Calculated minimum optical phonon frequency, maximum zone-centre phonon frequency without LO shift and formation energy for crystals of space group Pm

Below you will find minimum optical phonon frequency, maximum zone-centre phonon frequency without LO shift and formation energy of 7 crystals of space group Pm. The numbers come from PBEsol calculations run in VASP.

| crystal | min. optical phonon at Γ (cm⁻¹) | max. phonon at Γ, no LO shift (cm⁻¹) | formation energy (eV/atom) |
|---|---|---|---|
| Cd2Hg2Te3S | 21.35 | 251.1 | -0.262 |
| In3SbAsP | 28.35 | 303.8 | -0.128 |
| Mg2ZnCdSe4 | 41.43 | 305.8 | -0.899 |
| Ga6Sb3AsP2 | 38.20 | 337.9 | -0.187 |
| TaNbO5 | -160.96 | 834.9 | -2.825 |
| Be3CdO4 | 113.81 | 902.1 | -2.180 |
| TaNbV2O10 | 35.22 | 980.5 | -2.515 |

In most cases a higher maximum zone-centre phonon frequency without LO shift goes along with a lower formation energy. The trend breaks for In3SbAsP and Cd2Hg2Te3S. With 303.8 cm⁻¹ against 251.1 cm⁻¹, the maximum zone-centre phonon frequency without LO shift of In3SbAsP is higher, while its formation energy of -0.128 eV/atom is higher than the -0.262 eV/atom of Cd2Hg2Te3S.

Averaged over the 3 crystals that contain oxygen, the formation energy is -2.507 eV/atom. The others average -0.369 eV/atom. In3SbAsP comes out on top for formation energy with -0.128 eV/atom, while TaNbO5 sits at the bottom with -2.825 eV/atom.

Negative values in the phonon table are imaginary frequencies, written with a minus sign. Where one appears, the structure is not stable in this form. Keep in mind that these calculations cannot show whether all of these crystals can be made. Some of them exist only on paper.